Computed density, lattice parameter b and lattice parameter a for crystals of space group Pnc2

Calculations with PET-OMat-S in UPET supply the density, lattice parameter b and lattice parameter a of 13 crystals of space group Pnc2, which the following table sets side by side. The mean atomic mass is simple arithmetic on the formula, not an output of the calculations.

```
crystal  density (g/cm³)   b (Å)  mean atomic mass (u)  a (Å)
TaAlO4               7.2  4.6162                  45.3   4.89
TiVO4                4.3  4.5476                  27.1   4.97
HfTiO4               7.0  4.7704                  48.4   5.07
ZrTiO4               4.8  4.8231                  33.8   5.08
TiTaO4               7.1  4.6988                  48.8   5.10
TiSnO4               5.5  4.6963                  38.4   5.12
TaVO4                7.2  4.6947                  49.3   5.14
VSnO4                5.7  4.6557                  38.9   5.16
VWO4                 7.2  4.6679                  49.8   5.16
ScTaO4               6.7  4.8083                  48.3   5.20
HfSnO4               8.1  4.8761                  60.2   5.28
ZrSnO4               6.0  4.9255                  45.7   5.30
ZnWSe4               7.1  5.3961                  94.2   6.60
```

Crystals with a larger lattice parameter a mostly have a larger lattice parameter b as well. Compare VSnO4 with HfTiO4. The lattice parameter a is larger for VSnO4, 5.16 Å against 5.07 Å, and still the lattice parameter b of VSnO4 is smaller: 4.6557 Å against 4.7704 Å. VWO4 and ZrTiO4 break the pattern too. VWO4 has the larger lattice parameter a, 5.16 Å against 5.08 Å, yet its lattice parameter b of 4.6679 Å is smaller than the 4.8231 Å of ZrTiO4.